### Calculated maximum zone-centre phonon frequency without LO shift, minimum optical phonon frequency and density of states near the Fermi level for crystals that contain palladium

For 10 crystals that contain palladium, the table gives the maximum zone-centre phonon frequency without LO shift, minimum optical phonon frequency and density of states near the Fermi level as calculated with revPBE using SIESTA 5.4.2.

| crystal | structure | max. phonon at Γ, no LO shift (cm⁻¹) | min. optical phonon at Γ (cm⁻¹) | DOS within 0.2 eV of the Fermi level (states/eV per atom) |
|---|---|---|---|---|
| Al2AgPd | Heusler | 239 | 102.0 | 0.211 |
| LiAl2Pd | Heusler | 423 | 178.6 | 0.226 |
| CuPdSn8 | C222 | 156 | 38.2 | 0.436 |
| AgPdSn8 | C222 | 141 | 28.2 | 0.462 |
| ZnAl2Pd | Heusler | 223 | 76.8 | 0.491 |
| Ni3Pd2RuSi3 | Amm2 | 387 | 95.5 | 0.510 |
| Al2CdPd | Heusler | 197 | 52.9 | 0.582 |
| MgPd3 | Cu3Au type | 258 | 121.4 | 0.950 |
| LiPd3 | Cu3Au type | 362 | 128.9 | 1.049 |
| AuPd3 | Cu3Au type | 179 | 109.0 | 1.271 |

Sorting the table by minimum optical phonon frequency leaves the density of states near the Fermi level without a clear pattern. Of the crystals listed, AuPd3 has the highest density of states near the Fermi level, at 1.271 states/eV per atom, and Al2AgPd the lowest, at 0.211 states/eV per atom. For the 4 crystals that contain aluminium, the mean density of states near the Fermi level comes to 0.378 states/eV per atom. For the others it comes to 0.780 states/eV per atom.